## Defect formation energy, gap between filled and empty levels and maximum shift of a host atom of point defects in crystals that contain aluminium

For 10 point defects in crystals that contain aluminium, the defect formation energy, gap between filled and empty levels and maximum shift of a host atom listed here come from calculations with PBEsol, carried out in VASP 6.6.1.

```
crystal     crystal structure                                               defect  defect formation energy (eV)  gap between filled and empty levels (eV)  max. shift of a host atom (Å)
Al4GaP5                    Cm                    Cu interstitial, cell of 31 atoms                           1.6                                      0.00                          0.061
AlGa3P4                  Pmm2    Al-on-Ga antisite (site 2 of 2), cell of 32 atoms                          -0.3                                      1.48                          0.007
AlGaIn2N4                  Pc                  In-on-Ga antisite, cell of 32 atoms                           1.6                                      0.78                          0.156
Al2AsP                     Pm            P vacancy (site 1 of 3), cell of 23 atoms                           3.9                                      0.00                          0.432
Al3Ga2Sb5                Imm2                  Al-on-Ga antisite, cell of 30 atoms                           0.0                                      0.87                          0.016
ScAl2InN4                P3m1  N vacancy (next to 3 Al and 1 In), cell of 31 atoms                           4.2                                      0.00                          0.337
ScAlGaInN4               P2/m                  Sc-on-In antisite, cell of 32 atoms                          -4.6                                      1.93                          0.066
Al4Sb3As                I-42m           Sb vacancy (site 2 of 2), cell of 31 atoms                           3.4                                      0.00                          0.550
Al4InSb5                  R3m           Al vacancy (site 1 of 4), cell of 29 atoms                           2.3                                      0.00                          0.358
AlGa2P3                  Imm2                   P-on-Al antisite, cell of 30 atoms                           3.0                                      0.15                          0.057
```

The defect formation energy and the gap between filled and empty levels tend to pull in opposite directions: where the defect formation energy is higher, the gap between filled and empty levels is usually smaller. The P-on-Al antisite in AlGa2P3 and the Cu interstitial in Al4GaP5 go against the tendency: the P-on-Al antisite in AlGa2P3 has the higher defect formation energy of the two (3.0 eV against 1.6 eV), while its gap between filled and empty levels is larger (0.15 eV against 0.00 eV). Among the 6 entries that contain gallium, the mean gap between filled and empty levels is 0.87 eV, while for the others it is 0.00 eV. Each defect is neutral, and its energy is given for atoms traded with the pure elements.